### Crystals that contain hydrogen: band gap and volume per atom

The table below lists the band gap and volume per atom of 12 crystals that contain hydrogen, all calculated with PW91 in GPAW.

| crystal | structure | band gap (eV) | volume per atom (Å³) |
|---|---|---|---|
| Na4HF3 | Pm-3m | 5.3 | 13.001 |
| Sr2H2BrCl | P4mm | 4.1 | 21.075 |
| Na4H3F | Pm-3m | 3.9 | 13.620 |
| NaH | rock salt | 3.8 | 14.055 |
| Na2HF | P4/mmm | 3.6 | 13.279 |
| Mg2OsH6 | Fm-3m | 3.4 | 8.223 |
| CsH | CsCl type | 2.6 | 28.132 |
| LaH2F | P6/mmm | 2.5 | 17.630 |
| AlH3 | R-3c | 2.2 | 8.506 |
| LaH2 | fluorite | 0.0 | 15.049 |
| CsCdH3 | cubic perovskite | 0.0 | 16.061 |
| AlTlH4 | I4/mcm | 0.0 | 11.994 |

The largest volume per atom in the table is that of CsH, at 28.132 Å³. At the other end stands Mg2OsH6, with 8.223 Å³. The volume per atom does not follow the band gap in any clear way for these crystals.

With PW91, calculated band gaps usually fall below the measured values.